The table below lists the density, mean nearest-neighbour distance, product of resistivity and mean free path and Drude plasma energy of 10 crystals of two elements. All values were calculated with PBEsol in VASP.

```
crystal           density (g/cm³)  mean nearest-neighbour distance (Å)  resistivity × mean free path (×10⁻¹⁶ Ω m²)  Drude plasma energy (eV)
Na2Au (I4/mcm)               5.48                                2.947                                      15.271                      5.89
V3Mo2 (R-3m)                 8.27                                2.588                                       7.334                      5.87
Nb3Cu2 (I4/mmm)              8.81                                2.662                                       9.730                      5.14
PdSb (NiAs type)             9.40                                2.740                                      10.160                      6.77
TiPd2 (I4/mmm)               9.69                                2.653                                      11.155                      4.47
GaRu (CsCl type)            10.60                                2.590                                       5.704                      7.53
AgPd3 (I4/mmm)              11.81                                2.752                                       7.751                      4.98
Pd3Ru (Imm2)                12.27                                2.687                                       7.980                      4.37
TaN (rock salt)             15.41                                2.190                                       4.632                     10.92
Ta3W (Fm-3m)                17.67                                2.810                                       4.894                      8.55
```

As a general tendency, the product of resistivity and mean free path and the density move in opposite directions: crystals whose product of resistivity and mean free path is larger usually have a lower density. V3Mo2 and TiPd2 are one counterexample. The product of resistivity and mean free path of TiPd2 (11.155 ×10⁻¹⁶ Ω m²) is larger than that of V3Mo2 (7.334 ×10⁻¹⁶ Ω m²), but the density of TiPd2 (9.69 g/cm³) is higher than that of V3Mo2 (8.27 g/cm³). Looking at the density column, Ta3W comes out on top with 17.67 g/cm³ and Na2Au at the bottom with 5.48 g/cm³.